This table holds calculated band gaps for 12 crystals of space group Cc. The method was TPSS, and the program was VASP. Relaxation of the structures was done earlier, with r2SCAN. The mean atomic mass column follows directly from each formula.

| crystal | band gap (eV) | mean atomic mass (u) |
|---|---|---|
| Mg2SiGeO6 | 3.879 | 24.53 |
| GaAl3N4 | 3.265 | 25.84 |
| YMg2NbO6 | 3.570 | 32.64 |
| Al3GaP4 | 1.655 | 34.32 |
| Ca2YNbO6 | 3.530 | 35.80 |
| YNbMn2O6 | 1.081 | 38.77 |
| YNbZn2O6 | 3.240 | 40.86 |
| YNbCd2O6 | 2.811 | 50.26 |
| WSnO5 | 1.631 | 54.65 |
| GaAl3As4 | 1.503 | 56.29 |
| WMoN2 | 0.000 | 76.95 |
| Al3GaSb4 | 0.894 | 79.71 |

A higher mean atomic mass tends to go with a smaller band gap, with some exceptions. YNbZn2O6 and Al3GaP4 go against this tendency. The mean atomic mass of YNbZn2O6 is 40.86 u and that of Al3GaP4 is 34.32 u, but the band gap of YNbZn2O6, 3.240 eV, is larger than that of Al3GaP4, 1.655 eV.

The tendency likewise fails for YNbCd2O6 against YNbMn2O6: a higher mean atomic mass (50.26 u against 38.77 u) goes with a larger band gap (2.811 eV against 1.081 eV). Mean band gap: 2.820 eV for the 7 crystals that contain oxygen, 1.463 eV for the others.